This table gives the effective electron mass, density and mean nearest-neighbour distance for 9 crystals that contain lithium. The values come from calculations with PBE+D3(BJ), done in SIESTA 5.4.2.

```
crystal,structure,electron mass (mₑ),density (g/cm³),mean nearest-neighbour distance (Å)
Li3AlH6,R-3,0.66,1.08,1.768
LiAlSi2N4,I-4,0.41,3.13,1.802
LiInF4,R-3m,0.58,4.64,2.111
SrLi2SnS4,I-42m,0.73,3.31,2.518
Li2CuBr3,P-3m1,0.30,4.51,2.683
Li3Bi,Fm-3m,0.34,5.40,2.841
Na3LiBr4,Pm-3m,0.33,3.35,2.904
BaLiP,P-62m,0.34,3.88,2.996
Ba2NaLiP2,P-62m,0.31,3.84,3.004
```

- The effective electron mass is largest for SrLi2SnS4, with 0.73 mₑ. It is smallest for Li2CuBr3, with 0.30 mₑ.
- Most crystals with a larger mean nearest-neighbour distance have a smaller effective electron mass. The rule is not strict.
- BaLiP does not fit the pattern when set beside Li2CuBr3. Its mean nearest-neighbour distance is larger (2.996 Å against 2.683 Å). Its effective electron mass is larger (0.34 mₑ against 0.30 mₑ).
- Li3AlH6 and LiAlSi2N4 are close in mean nearest-neighbour distance (1.768 Å, 1.802 Å). They differ clearly in effective electron mass (0.66 mₑ, 0.41 mₑ).